### Comparison of volume per atom and density across crystals that contain tellurium

The table lists the volume per atom and density of 12 crystals that contain tellurium, calculated with MACE-MPA-0 in MACE. Mean atomic masses are taken from the formulas, not from the calculations.

```
crystal      structure  volume per atom (Å³)  density (g/cm³)  mean atomic mass (u)
Li2Fe3TeO8      P6_3mc                  11.2              4.6                    31
MoTe2O9         P4/mmm                  14.1              4.9                    41
Mg5MnTe4Se2         Cm                  31.7              3.7                    70
Mg2Zn3Te5         Imm2                  31.7              4.6                    88
Cu2SiTe3          Imm2                  26.8              5.6                    90
Zn6Te5Se            C2                  28.7              5.3                    92
Cr2Te3             R-3                  25.8              6.3                    97
Ge4SnTe5        I4/mmm                  28.2              6.2                   105
ZnCdTe2            R3m                  33.2              5.4                   108
In3Te4           Fd-3m                  34.8              5.8                   122
CsLuCdTe3         Cmcm                  37.9              5.9                   134
HgTe         CsCl type                  27.9              9.8                   164
```

Crystals with a higher density tend to have a higher mean atomic mass as well. Cr2Te3 and In3Te4 depart from this. Cr2Te3 has the higher density (6.3 g/cm³ against 5.8 g/cm³), yet its mean atomic mass is lower (97 u against 122 u).

In3Te4 is less dense than Cr2Te3 even though its atoms are heavier. The reason is the volume per atom: 34.8 Å³ for In3Te4 against 25.8 Å³ for Cr2Te3. Density equals the mean atomic mass divided by this volume. HgTe shows the highest density of the set, 9.8 g/cm³, and Mg5MnTe4Se2 the lowest, 3.7 g/cm³.